This table holds density, formation energy and lattice parameter a for 7 crystals of space group Fm-3c. The values come from PBEsol calculations run in VASP.

```
crystal  density (g/cm³)  formation energy (eV/atom)  a (Å)
LiZn13             6.588                      −0.035  12.00
NaZn13             6.645                      −0.053  12.04
CsCd13             8.087                      −0.067  13.78
KZn13              6.649                      −0.067  12.11
MgZn13             6.735                       0.003  11.99
KCd13              7.736                      −0.063  13.71
NaCd13             7.713                      −0.021  13.67
```

Replacing one element by its heavier group neighbours, as in LiZn13 −0.035 eV/atom, NaZn13 −0.053 eV/atom, KZn13 −0.067 eV/atom, decreases the formation energy each time. There is a tendency for the lattice parameter a to be smaller in crystals whose formation energy is higher. NaCd13 and NaZn13 go against this. The formation energy is −0.021 eV/atom for NaCd13 and −0.053 eV/atom for NaZn13, while the lattice parameter a is 13.67 Å for NaCd13 and 12.04 Å for NaZn13, so NaCd13 has the larger lattice parameter a despite its higher formation energy.